This table reports calculated distance to the site's neighbours, change in volume per atom and maximum gap near the Fermi level for 8 point defects in crystals that contain boron. All values come from r2SCAN+rVV10 calculations performed in the unnamed code.

| crystal | crystal structure | defect | mean distance to neighbours (Å) | change in volume (%) | max. gap near the Fermi level (eV) |
|---|---|---|---|---|---|
| Ga3B4P7 | I-4m2 | 6.67% Ge | 2.295 | -0.124 | 0.58 |
| AlB2PN2 | Cm | 12.5% O | 1.422 | -3.782 | 0.86 |
| AlBAs2 | P-4m2 | 12.5% Si | 2.399 | 2.296 | 0.89 |
| CuBSe2 | I-42d | S-doped, cell of 32 atoms | 1.954 | -1.118 | 1.65 |
| SrSnB2O6 | R-3 | Bi-doped, cell of 40 atoms | 2.214 | 2.579 | 2.97 |
| BN | P6_3/mmc | 5.56% Ga | 1.788 | 2.742 | 4.05 |
| AgBC4N4 | P-43m | Ga-doped, cell of 40 atoms | 1.944 | 5.312 | 4.42 |
| AlBO3 | R-3c | Zn-doped, cell of 40 atoms | 2.043 | 2.043 | 6.78 |

No clear relation between distance to the site's neighbours and maximum gap near the Fermi level is apparent in this table. With distance to the site's neighbours values of 1.954 Å and 1.944 Å, S-doped CuBSe2 and Ga-doped AgBC4N4 are almost indistinguishable in this respect, whereas their maximum gap near the Fermi level values, 1.65 eV and 4.42 eV, are clearly distinct. Among the crystals in the table, AlBAs2 with 12.5% Si has the largest distance to the site's neighbours, at 2.399 Å, and AlB2PN2 with 12.5% O has the smallest distance to the site's neighbours, at 1.422 Å.